## Crystals of space group P1, with calculated band gaps

Listed below are 11 crystals of space group P1 together with their band gaps. The values come from r2SCAN calculations performed in VASP. Unlike the other columns, the mean atomic mass is obtained from the formula rather than from the calculations.

| crystal | mean atomic mass (u) | band gap (eV) |
|---|---|---|
| ScInSiGeO7 | 33.86 | 3.987 |
| Mg3ZnSi2Ge2N8 | 28.24 | 3.694 |
| TaNb5O15 | 42.16 | 3.060 |
| Al2GaInSbP3 | 56.65 | 1.058 |
| HfSnTeSe2S | 102.47 | 0.928 |
| Ga5InAs5P | 72.42 | 0.802 |
| Zn2HgTe3 | 119.02 | 0.500 |
| Sn7PbTe4Se2S2 | 110.66 | 0.381 |
| Ta4Nb2CN2 | 105.52 | 0.000 |
| La9Pd2Pt4 | 149.56 | 0.000 |
| Co2NiPdSi4 | 49.41 | 0.000 |

A higher mean atomic mass usually goes with a smaller band gap in this table. HfSnTeSe2S and Co2NiPdSi4 run counter to this tendency. HfSnTeSe2S has the higher mean atomic mass of the two, 102.47 u against 49.41 u, but a larger band gap, 0.928 eV against 0.000 eV. A second departure is seen for Zn2HgTe3 relative to Ta4Nb2CN2: the mean atomic mass of Zn2HgTe3 is higher, 119.02 u versus 105.52 u, whereas its band gap is larger, 0.500 eV versus 0.000 eV. Splitting the table by whether the crystals contain silicon gives mean band gaps of 2.560 eV for those 3 and 0.841 eV for the rest.